### Crystals of space group P2/m: mean nearest-neighbour distance and lattice parameter b

Here are mean nearest-neighbour distance and lattice parameter b for 10 crystals of space group P2/m. Every value was calculated with vdW-DF-cx, using SIESTA 5.4.2.

```
crystal	mean nearest-neighbour distance (Å)	b (Å)
Zr3HfCu2	2.8040	4.4909
PtMoS4	2.4139	3.3913
SnSeS	2.6680	3.7963
TaPtTe2S2	2.5628	3.3985
HfPtS4	2.4503	3.5900
Sn8SeS7	2.9078	4.1286
YSc2AlN4	2.2229	3.1947
Ti3NbO8	1.9686	2.9706
NbPtTe2S2	2.5676	3.3889
VPtTe2S2	2.5042	3.3631
```

Of all entries, Zr3HfCu2 shows the largest lattice parameter b, 4.4909 Å, and Ti3NbO8 the smallest, 2.9706 Å. Crystals with a larger lattice parameter b mostly have a larger mean nearest-neighbour distance as well, though not in every case. Not every crystal follows the trend. For HfPtS4 the lattice parameter b is 3.5900 Å, larger than the 3.3889 Å of NbPtTe2S2, and still its mean nearest-neighbour distance (2.4503 Å) is smaller than that of NbPtTe2S2 (2.5676 Å). The lattice parameter b goes up steadily along VPtTe2S2 3.3631 Å, NbPtTe2S2 3.3889 Å, TaPtTe2S2 3.3985 Å, as one element moves down its group.